Effective hole mass, minimum direct gap and effective electron mass in crystals that contain tungsten

The effective hole mass, minimum direct gap and effective electron mass shown here were calculated for 6 crystals that contain tungsten with FLEUR at the LDA level. The geometries come from a prior relaxation with PBE+D3(BJ). The mean atomic mass is not a calculated result. It follows from the chemical formula.

```
crystal            hole mass (mₑ)  minimum direct gap (eV)  mean atomic mass (u)  electron mass (mₑ)
WMoTe2Se2 (P-6m2)            0.59                    0.579                   115                0.70
WMoO4 (P-6m2)                0.50                    1.267                    57                0.64
WMoS4 (P-6m2)                0.67                    1.552                    68                0.53
WS2 (R3m)                    0.62                    1.908                    83                0.51
WS2 (P6_3/mmc)               0.63                    1.810                    83                0.48
WSe2 (P6_3/mmc)              0.84                    1.556                   114                0.44
```

- The largest effective hole mass belongs to WSe2 with 0.84 mₑ, the smallest effective hole mass to WMoO4 with 0.50 mₑ.
- Most crystals with a larger effective hole mass have a smaller effective electron mass, with some exceptions.
- WMoTe2Se2 and WMoO4 go against this. WMoTe2Se2 has the larger effective hole mass (0.59 mₑ against 0.50 mₑ), yet its effective electron mass, 0.70 mₑ, is larger than that of WMoO4, 0.64 mₑ.
- The 3 crystals that contain molybdenum have a mean effective hole mass of 0.59 mₑ, the others one of 0.70 mₑ.